For 7 crystals of space group P2/m that contain selenium, the table gives the lattice parameter b, mean nearest-neighbour distance and Young's modulus, all calculated in MACE at the MACE-MPA-0+D3(BJ) level.

```
crystal    b (Å)  mean nearest-neighbour distance (Å)  Young's modulus (GPa)
HfPtSe4     3.73                               2.5796                     46
As4Te4SeS   3.93                               2.7775                     22
Bi2SeS2     4.05                               2.8039                     46
WMoTeSe3    3.33                               2.5650                     80
GeSn3Se8    3.76                               2.6644                     39
TiPtSe2S2   3.52                               2.4465                     53
BiSbTe2Se   4.23                               3.0080                     46
```

The lattice parameter b and the mean nearest-neighbour distance mostly move together, so a larger lattice parameter b usually means a larger mean nearest-neighbour distance. Compare TiPtSe2S2 with WMoTeSe3. Although the lattice parameter b of TiPtSe2S2 is larger (3.52 Å against 3.33 Å), its mean nearest-neighbour distance is smaller, at 2.4465 Å against 2.5650 Å. Among these, BiSbTe2Se has the largest mean nearest-neighbour distance (3.0080 Å) and TiPtSe2S2 has the smallest mean nearest-neighbour distance (2.4465 Å).